Listed here are 6 point defects in crystals that contain carbon with their gap between filled and empty levels, outward shift of the neighbours and maximum shift of a host atom, calculated at the GFN1-xTB level using tblite.

| crystal | crystal structure | defect | gap between filled and empty levels (eV) | mean outward shift of neighbours (Å) | max. shift of a host atom (Å) |
|---|---|---|---|---|---|
| Si4SnC5 | R3m | C vacancy (site 2 of 5), cell of 29 atoms | 0.06 | -0.16 | 0.3 |
| SiC3 | R3m | C-on-Si antisite, −0.75% biaxial strain in the (0001) plane, cell of 28 atoms | 2.29 | -0.21 | 0.2 |
| Si3GeC4 | P3m1 | C vacancy (site 4 of 4), cell of 31 atoms | 0.00 | -0.16 | 0.5 |
| SiC | Cmc2_1 | Si vacancy (site 1 of 2), +2% biaxial strain in the (11-20) plane, cell of 31 atoms | 0.00 | 0.24 | 0.3 |
| GeC3 | P-4m2 | Ge vacancy, cell of 31 atoms | 1.88 | -0.28 | 0.5 |
| GeC7 | P-43m | C vacancy (next to 4 C), cell of 31 atoms | 0.52 | 0.07 | 0.3 |

The table shows a general trend of smaller gaps between filled and empty levels in crystals with larger outward shifts of the neighbours. Compared with the C vacancy in Si3GeC4, the C vacancy in GeC7 has a larger outward shift of the neighbours, 0.07 Å against -0.16 Å. Its gap between filled and empty levels, however, is larger: 0.52 eV for the C vacancy in GeC7 and 0.00 eV for the C vacancy in Si3GeC4.